### Crystals that contain sulfur compared by density and elastic constant C44

Here are 11 crystals that contain sulfur with their density and elastic constant C44. The values come from PET-MAD-S 1.6 calculations run in UPET.

| crystal | structure | density (g/cm³) | C44 (GPa) |
|---|---|---|---|
| Zn3Hg3Se2S4 | P3m1 | 6.298 | 16.8 |
| Cd2HgS3 | P3m1 | 5.630 | 11.4 |
| Ag2HgGeS4 | I-4 | 5.507 | 19.3 |
| SnS | rock salt | 5.059 | 16.9 |
| Zn6TeSe2S3 | P3m1 | 4.855 | 25.5 |
| Ba2MgWS6 | Fm-3m | 4.844 | 31.2 |
| Ga2TeS2 | I4_1md | 4.251 | 23.7 |
| CaWS4 | I4_1/a | 4.050 | 15.8 |
| GeS2 | P3_121 | 3.234 | 21.4 |
| Mg4TeSe2S | P3m1 | 3.179 | 15.0 |
| Mg3TeS2 | P31m | 2.824 | 15.5 |

In this set, knowing the density doesn't tell you much about the elastic constant C44. The highest density here belongs to Zn3Hg3Se2S4, at 6.298 g/cm³. The lowest density belongs to Mg3TeS2, at 2.824 g/cm³. Calculations of this kind can't show whether all of these crystals can be made. A few of them exist only on paper so far.